Calculated values of distance to the site's neighbours and change in volume per atom for point defects in crystals that contain calcium

Calculated distance to the site's neighbours and change in volume per atom of 13 point defects in crystals that contain calcium are collected in the table. All values were obtained with PET-OMat-S+D3(BJ) in UPET.

\begin{tabular}{lrrrr}
\hline
crystal & crystal structure & defect & mean distance to neighbours (Å) & change in volume (\%) \\
\hline
CaLa2S4 & I-42d & I-doped, cell of 28 atoms & 3.214 & 2.4 \\
Na3CaYSe4 & P-43m & La-doped, cell of 36 atoms & 2.912 & 1.5 \\
CaMg5Te6 & Cm & 10\% Ga & 2.803 & -0.1 \\
BaCa2SbN & P4/mmm & 25\% O & 2.583 & -0.7 \\
CaLi3MnN3 & R-3 & Sb-doped, cell of 32 atoms & 2.505 & 0.9 \\
CaZn2As2 & P-3m1 & Al-doped, cell of 30 atoms & 2.486 & 0.3 \\
CaO2 & C2/c & 5.56\% Y & 2.340 & 0.2 \\
CaPbF4 & P2\_1/m & 12.5\% O & 2.323 & -2.9 \\
Ca2Nb2O7 & Fd-3m & Bi-doped, cell of 44 atoms & 2.282 & 0.3 \\
CaAl2O4 & P2\_1/m & 3.12\% P & 2.236 & 3.8 \\
CaLa2RuO6 & R-3 & Fe-doped, cell of 40 atoms & 2.023 & 0.0 \\
CaSnB2O6 & R-3 & Ga-doped, cell of 40 atoms & 2.022 & -0.7 \\
CaMgC2O6 & R-3 & Ga-doped, cell of 40 atoms & 1.772 & 3.4 \\
\hline
\end{tabular}

The change in volume per atom and the distance to the site's neighbours show no clear relation in this set.